Table of effective electron mass and band gap for crystals that contain selenium

For 11 crystals that contain selenium, the effective electron mass and band gap were computed with optB88-vdW using CP2K, and the results are collected in the following table. Prior to these calculations, the structures had been relaxed using r2SCAN. The mean atomic mass listed for each crystal is fixed by its formula rather than computed.

| crystal | structure | electron mass (mₑ) | mean atomic mass (u) | band gap (eV) |
|---|---|---|---|---|
| Mg6Zn2Te7Se | Imm2 | 0.27 | 78.0 | 0.41 |
| ZnPb2Te2Se | P3m1 | 0.19 | 135.7 | 0.43 |
| Zn3CdTe2Se2 | Cmm2 | 0.07 | 90.2 | 0.65 |
| SrSe2 | I4/mmm | 0.45 | 81.9 | 0.66 |
| Mg3ZnTeSe3 | Imma | 0.50 | 62.9 | 0.67 |
| Zn3CdTeSe3 | R3m | 0.07 | 84.1 | 0.73 |
| ZrZnCu2Se4 | I-42m | 0.61 | 74.9 | 0.74 |
| Zn3CdTe3Se | R3m | 0.07 | 96.3 | 0.75 |
| SrSeS | Cmmm | 0.71 | 66.2 | 0.93 |
| Zn2Cd3Se2S3 | Cm | 0.10 | 72.2 | 0.94 |
| SrSeS | Cmme | 0.76 | 66.2 | 0.95 |

The 4 crystals that contain cadmium have a mean effective electron mass of 0.08 mₑ, against 0.50 mₑ for the rest. The mean atomic masses roughly run against the effective electron masses, with the lower mean atomic masses found mostly among the crystals of larger effective electron mass. A counterexample is ZnPb2Te2Se, whose effective electron mass (0.19 mₑ) is larger than that of Zn3CdTeSe3 (0.07 mₑ) but whose mean atomic mass (135.7 u) is higher than the value for Zn3CdTeSe3 (84.1 u). For SrSe2 and Zn2Cd3Se2S3, the tendency is not followed either. SrSe2 is found to have the larger effective electron mass of the two (0.45 mₑ and 0.10 mₑ, respectively), whereas the mean atomic mass calculated for SrSe2 (81.9 u) is higher than that calculated for Zn2Cd3Se2S3 (72.2 u).

No statement on the synthesis of these crystals is implied by the calculations, and a number of them are hypothetical.